The table below lists the minimum direct gaps I have calculated so far for 10 crystals with the cubic perovskite structure, using revPBE in FLEUR. All structures were relaxed beforehand with PBEsol, and I kept them fixed for the calculations reported here. The column of mean atomic mass is derived from the formula of each crystal rather than calculated.

| crystal | mean atomic mass (u) | minimum direct gap (eV) |
|---|---|---|
| SnPbO3 | 74.78 | 2.62 |
| SrZrO3 | 45.37 | 3.69 |
| RbZnF3 | 41.57 | 5.44 |
| PbZrO3 | 69.28 | 2.52 |
| KTaO3 | 53.61 | 2.86 |
| BaZrO3 | 55.31 | 3.47 |
| CsPbBr3 | 115.96 | 1.62 |
| BaSnO3 | 60.81 | 1.46 |
| HfPbO3 | 86.74 | 2.53 |
| PbTiO3 | 60.61 | 1.64 |

On the whole, a smaller minimum direct gap is mostly found in the crystals whose mean atomic mass is higher. The trend does not hold for SnPbO3 and PbTiO3. Although the mean atomic mass of SnPbO3 is higher (74.78 u compared with 60.61 u), its minimum direct gap of 2.62 eV is larger than the 1.64 eV of PbTiO3. I split the table: the mean minimum direct gap is 2.19 eV for the 5 crystals that contain lead and 3.38 eV for the remaining ones.